# Calculated band gaps of crystals of space group Cmcm

Below are 9 crystals of space group Cmcm. Their band gaps were calculated with PBE0@PBE. The program was GPAW. The crystal structures were relaxed beforehand with r2SCAN. The mean atomic mass is not a result of the calculations. It follows from the formula.

| crystal | band gap (eV) | mean atomic mass (u) |
|---|---|---|
| Si3Ge | 1.6 | 39.2 |
| BiPS4 | 2.8 | 61.4 |
| CsYHgSe3 | 3.0 | 109.9 |
| Ga2O3 | 3.8 | 37.5 |
| Ca3Sn2O7 | 4.9 | 39.1 |
| Y3NbO7 | 5.6 | 42.9 |
| K2TeOF4 | 7.3 | 37.2 |
| Al2SiO5 | 8.4 | 20.3 |
| CaSO4 | 8.9 | 22.7 |

The band gap ranges from 1.6 eV for Si3Ge to 8.9 eV for CaSO4. Crystals with a larger band gap mostly have a lower mean atomic mass.

Compare CsYHgSe3 with Si3Ge. CsYHgSe3 has a band gap of 3.0 eV, Si3Ge one of 1.6 eV. Still, CsYHgSe3 has a higher mean atomic mass, with 109.9 u against 39.2 u. Y3NbO7 and Ga2O3 also depart from the tendency: Y3NbO7 has the larger band gap (5.6 eV against 3.8 eV), yet its mean atomic mass is higher (42.9 u against 37.5 u). Split the table into two groups. The 6 crystals that contain oxygen have a mean band gap of 6.5 eV. The rest have a mean of 2.5 eV.